The values of effective electron mass and band gap in this table are calculated, not measured. They come from LDA runs in CP2K 2026.2 for 12 crystals that contain arsenic. Structures were relaxed beforehand with r2SCAN. Mean atomic masses are taken from the formulas.

```
crystal	structure	electron mass (mₑ)	mean atomic mass (u)	band gap (eV)
Al7Sb3As4	R3m	0.102	61.0	0.47
Al2Ga2InAs5	Imm2	0.041	68.3	0.51
Al4GaB3As8	Cm	0.144	50.6	0.53
Ga5As3P2	Imm2	0.045	63.5	0.68
Al6As5N	P31m	0.133	45.9	0.72
Al4SbAs3	Pmm2	0.188	56.8	0.89
Al4GaInAs6	C222	0.073	61.8	1.07
Al7As5P2	R3m	0.351	44.7	1.42
MgVAsO6	Cm	2.754	27.4	2.04
Al6AsN5	P31m	0.282	25.6	2.90
Mg2As2O7	C2/m	0.388	28.2	3.28
Rb2Al2As2O7	Imm2	1.017	37.4	3.47
```

Of all entries, Rb2Al2As2O7 shows the largest band gap (3.47 eV). The smallest band gap belongs to Al7Sb3As4 (0.47 eV). Where the band gap is larger, the effective electron mass is mostly larger too. Al4GaInAs6 has a larger band gap than Al4GaB3As8, at 1.07 eV against 0.53 eV. Yet its effective electron mass is smaller, at 0.073 mₑ against 0.144 mₑ. The mean band gap is 2.93 eV for the 3 crystals that contain oxygen. It is 1.02 eV for the remaining ones.

LDA tends to give band gaps below the measured values.